## Calculated minimum optical phonon frequency and mean nearest-neighbour distance of crystals that contain chlorine

Take 11 crystals that contain chlorine. Their minimum optical phonon frequency and mean nearest-neighbour distance, as listed below, were obtained from PBE calculations in the unnamed plane-wave code. Keep in mind that the mean atomic mass is not computed. It is fixed by the formula.

```
crystal              min. optical phonon at Γ (cm⁻¹)  mean atomic mass (u)  mean nearest-neighbour distance (Å)
Cs2Cd2I3Cl3 (P-4m2)                           -71.12                    98                               3.0330
K2SnPbCl6 (P4/mmm)                            -60.73                    62                               3.0297
Ag4Br3Cl (Pm-3m)                               25.75                    88                               2.8943
La2BiClF2 (P4mm)                               40.05                    93                               2.7668
Zr2Pb2P3Cl3 (P-6m2)                           -52.12                    80                               2.7026
Rb2MoCl6 (Fm-3m)                               27.25                    53                               2.6717
Cd2BrCl3 (P-6m2)                              -29.73                    69                               2.5928
Ca2CuI2Cl4 (I4/mmm)                           -67.67                    60                               2.5850
CsTlClF2 (Imm2)                               -37.87                    82                               2.5303
Ba2SiN2Cl2 (C2/m)                              69.48                    57                               2.3850
VNCl (Cmmm)                                  -416.57                    33                               2.0646
```

In the table, Ba2SiN2Cl2 has the highest minimum optical phonon frequency. That value is 69.48 cm⁻¹. At the other end sits VNCl, with -416.57 cm⁻¹. The minimum optical phonon frequency and the mean atomic mass do not track each other here. Knowing one tells you little about the other.

If you see a negative phonon frequency below, read it as imaginary. Imaginary frequencies mean the structure is not stable. It would not stay in this form.